### Elastic constant C33 and longitudinal speed of sound of crystals that contain gallium: calculated values

The table lists the calculated elastic constant C33 and longitudinal speed of sound of 10 crystals that contain gallium, obtained at the PET-OMAD-S level with UPET 0.3.1.

| crystal | C33 (GPa) | longitudinal speed of sound (km/s) |
|---|---|---|
| TaGa3 (I4/mmm) | 248.7 | 4.5 |
| YGa2N3 (P-3m1) | 360.6 | 6.5 |
| Y2Sc2GaN5 (I4/mmm) | 375.9 | 7.8 |
| SrGaSiH (P3m1) | 62.0 | 4.9 |
| AlGaIn4P6 (P3m1) | 140.9 | 5.1 |
| GaIn4SbAs4 (R3m) | 100.2 | 4.0 |
| TaGaC2 (P6_3mc) | 252.3 | 5.4 |
| Al3GaSb4 (P-4m2) | 73.6 | 4.3 |
| Al2GaSb2As (I-4m2) | 80.3 | 4.5 |
| AlGa3Sb4 (P-4m2) | 72.2 | 4.0 |

Broadly, the crystals with the higher elastic constants C33 were also those with the higher longitudinal speeds of sound. Not every pair followed this tendency. GaIn4SbAs4 had the higher elastic constant C33 (100.2 GPa against 62.0 GPa for SrGaSiH), yet its longitudinal speed of sound was lower: 4.0 km/s against 4.9 km/s. Among the 4 crystals that contain antimony, the longitudinal speed of sound averaged 4.2 km/s, against 5.7 km/s among the rest.